The following table gathers calculated formation energy and density of states near the Fermi level for 10 crystals that contain germanium. The calculations were performed in VASP 6.6.1 at the PBEsol level.

```
crystal,formation energy (eV/atom),DOS within 0.2 eV of the Fermi level (states/eV per atom)
CoGe (NiAs type),-0.233,0.56
PtIrGe2 (Pmn2_1),-0.464,0.15
Nb2Ge3C5 (R3m),0.408,0.36
Au2GeTe3 (Imm2),0.005,0.25
Co3RuSi2Ge2 (Cm),-0.405,0.59
Na6GeTe (Pmmm),-0.245,0.28
CoNi3Si2Ge2 (P4mm),-0.392,0.22
ScInGeSe4 (I-4m2),-0.741,0.22
Ge5SnPb4 (I-4),0.236,0.14
BaMnGe2 (I4/mmm),-0.231,0.72
```

As far as these crystals are concerned, the formation energy and the density of states near the Fermi level seem to vary independently.